## Computed bulk modulus, lattice parameter a and Young's modulus for crystals of space group P31m that contain sulfur

Using UPET 0.3.1 with PET-MAD-S 1.6, we computed the bulk modulus, lattice parameter a and Young's modulus of 10 crystals of space group P31m that contain sulfur, and the table reports the results. Only the mean atomic mass is not a computed quantity here, as it is determined by the formula.

\begin{tabular}{lrrrr}
\hline
crystal & bulk modulus (GPa) & a (Å) & Young's modulus (GPa) & mean atomic mass (u) \\
\hline
Mg6SeS5 & 55.78 & 7.03 & 52 & 32.09 \\
Mg3TeS2 & 48.71 & 7.27 & 47 & 44.11 \\
Mg3Zn3Cd4Hg2S12 & 61.07 & 6.98 & 52 & 62.69 \\
Mg3Cd3TeSe2S3 & 50.56 & 7.35 & 47 & 65.99 \\
GaIn2Cu3Se3S3 & 64.35 & 6.87 & 58 & 68.59 \\
Mg3Cd3Te2SeS3 & 47.72 & 7.44 & 44 & 70.04 \\
Mg3Zn6Cd3Se11S & 53.43 & 7.12 & 56 & 70.97 \\
Mg3Zn3CdHg5S12 & 59.77 & 7.00 & 50 & 73.71 \\
Zn6Te3SeS2 & 56.32 & 7.09 & 69 & 76.51 \\
Zn6Te3Se2S & 54.48 & 7.14 & 68 & 80.42 \\
\hline
\end{tabular}

- The bulk modulus and the lattice parameter a broadly move in opposite directions: a higher bulk modulus usually goes with a smaller lattice parameter a.
- An example that departs from the trend is Mg3Cd3TeSe2S3. Its bulk modulus of 50.56 GPa lies above the 48.71 GPa of Mg3TeS2, yet its lattice parameter a is larger: 7.35 Å against 7.27 Å.
- Taking only the 5 crystals that contain tellurium, the mean bulk modulus comes to 51.56 GPa. Over all other entries it is 58.88 GPa.